### Crystals of four elements: band gaps

Calculated with PBE0 in VASP 6.6.1: band gaps for 7 crystals of four elements. The input structures are HSE06+D3 relaxed structures. Mean atomic mass is not a calculated result. It follows from the formula.

```
crystal      structure  mean atomic mass (u)  band gap (eV)
ZrHfTi2S8          P-1                  51.8          1.763
Bi6Te3Se4S2        P-1                 134.4          2.252
Bi6Te3Se4S2         Cm                 134.4          2.261
TeH4CN2           Pnma                  21.5          4.299
H4SeCN2         Pmc2_1                  15.4          4.763
H4CSN2          Pmc2_1                   9.5          5.341
H4CN2O            Pnma                   7.5          7.642
```

Of all entries, H4CN2O has the largest band gap, 7.642 eV, and ZrHfTi2S8 the smallest band gap, 1.763 eV. A higher mean atomic mass generally goes with a smaller band gap here, though not in every case. Bi6Te3Se4S2 (Cm) and ZrHfTi2S8 go against this: Bi6Te3Se4S2 (Cm) has the higher mean atomic mass (134.4 u against 51.8 u) but the larger band gap (2.261 eV against 1.763 eV). For the 4 crystals that contain carbon, mean band gap is 5.511 eV. For all others it is 2.092 eV.